# Values of maximum gap near the Fermi level and change in volume per atom for point defects in crystals that contain carbon

We calculated the maximum gap near the Fermi level and change in volume per atom of 15 point defects in crystals that contain carbon with PBE, using VASP, and collected the results in this table.

<table>
<tr><th>crystal</th><th>crystal structure</th><th>defect</th><th>max. gap near the Fermi level (eV)</th><th>change in volume (%)</th></tr>
<tr><td>Mg2Se3C2O3</td><td>C2</td><td>P-doped, cell of 30 atoms</td><td>1.33</td><td>5.42</td></tr>
<tr><td>HfSiC2</td><td>P3m1</td><td>As-doped, cell of 32 atoms</td><td>0.49</td><td>3.88</td></tr>
<tr><td>Si2SnC3</td><td>Imm2</td><td>P-doped, cell of 30 atoms</td><td>0.67</td><td>3.52</td></tr>
<tr><td>Si5SnC6</td><td>P3m1</td><td>5.56% P</td><td>0.88</td><td>3.26</td></tr>
<tr><td>GeC7</td><td>P-43m</td><td>Sn-doped, cell of 64 atoms</td><td>2.24</td><td>1.56</td></tr>
<tr><td>Mg2C2S3O3</td><td>C2</td><td>N-doped, cell of 30 atoms</td><td>2.12</td><td>1.20</td></tr>
<tr><td>SiSnC2</td><td>P6_3mc</td><td>B-doped, cell of 32 atoms</td><td>1.02</td><td>1.03</td></tr>
<tr><td>SiC</td><td>P6_3mc</td><td>4.17% Ga</td><td>1.74</td><td>0.84</td></tr>
<tr><td>Si3SnC4</td><td>P3m1</td><td>B-doped, cell of 32 atoms</td><td>0.38</td><td>0.70</td></tr>
<tr><td>ZrSiC2</td><td>P3m1</td><td>V-doped, cell of 32 atoms</td><td>1.05</td><td>0.19</td></tr>
<tr><td>Si5Ge2C</td><td>I-4</td><td>As-doped, cell of 32 atoms</td><td>0.25</td><td>0.12</td></tr>
<tr><td>Al2CS</td><td>R3m</td><td>12.5% Ge</td><td>0.60</td><td>-0.27</td></tr>
<tr><td>SnC</td><td>wurtzite</td><td>Al-doped, −0.75% biaxial strain in the (0001) plane, cell of 36 atoms</td><td>0.94</td><td>-0.49</td></tr>
<tr><td>SiC7</td><td>P-42m</td><td>B-doped, −1% biaxial strain in the (001) plane, cell of 32 atoms</td><td>2.69</td><td>-1.86</td></tr>
<tr><td>Cs4PdPtC4</td><td>P-3m1</td><td>8.33% Ba</td><td>1.40</td><td>-2.09</td></tr>
</table>

For this set, the maximum gap near the Fermi level and the change in volume per atom look largely unrelated. The maximum gap near the Fermi level ranges from 0.25 eV for As-doped Si5Ge2C up to 2.69 eV for B-doped SiC7.